Computed net spin moments per atom in crystals that contain ruthenium

The values in this table were calculated, not taken from elsewhere: net spin moments per atom for 10 crystals that contain ruthenium, from HSE03 runs in VASP. The structures were not relaxed in these runs, as that had already been done with PBE. The mean atomic mass did not need a calculation and simply followed from the chemical formula.

```
crystal                    net moment per atom (μB)  mean atomic mass (u)
SrRuO3 (cubic perovskite)                      0.40                 47.34
Sr2ScRuO6 (R-3)                                0.30                 41.73
La2RuBiO6 (R3)                                 0.10                 68.39
Ca2ScRuO6 (R-3)                                0.30                 32.22
Fe2RuBiO6 (R3)                                 0.10                 51.77
Ba2TaRuO6 (P4/mmm)                             0.11                 65.27
SrCaScRuO6 (R3)                                0.30                 36.97
FeRuBi2O6 (C2/m)                               0.60                 67.09
FeRuSb2O6 (C2/m)                               0.60                 49.64
BaRuO3 (cubic perovskite)                      0.44                 57.28
```

The net spin moment per atom did not follow the mean atomic mass in any clear way here. A close pair in mean atomic mass was La2RuBiO6 and FeRuBi2O6, at 68.39 u and 67.09 u. Their net spin moment per atom was not close at all: 0.10 μB and 0.60 μB.